Density of states near the Fermi level, volume per atom and density in a set of crystals that contain arsenic

This entry holds the density of states near the Fermi level, volume per atom and density of 9 crystals that contain arsenic, as calculated with PBE in VASP 6.6.1.

```
crystal,DOS within 0.2 eV of the Fermi level (states/eV per atom),volume per atom (Å³),density (g/cm³)
AgAs3 (Cu3Au type),0.625,19.46,7.097
GaMo6As (Pm-3),0.469,15.25,9.802
GePbAsN (P3m1),0.333,19.81,7.729
NiHgAsBr (P3m1),0.322,24.02,7.157
SnAs (I4mm),0.281,25.60,6.281
In3As2N (Immm),0.263,20.20,6.964
AlIn3AsN3 (Pmmm),0.174,15.18,6.676
Ga5As4N (R3m),0.081,21.34,5.154
Ga5AsP3N (Cm),0.009,19.29,4.567
```

Of all entries, SnAs shows the largest volume per atom (25.60 Å³) and AlIn3AsN3 the smallest (15.18 Å³). Volume per atom and density do not appear to be connected in any clear way here. To get the density in g/cm³, take the mean atomic mass in u, divide it by the volume per atom in Å³, and multiply by 1.6605. AgAs3 and Ga5AsP3N have nearly the same volume per atom (19.46 Å³ and 19.29 Å³), but their densities differ clearly, 7.097 g/cm³ against 4.567 g/cm³.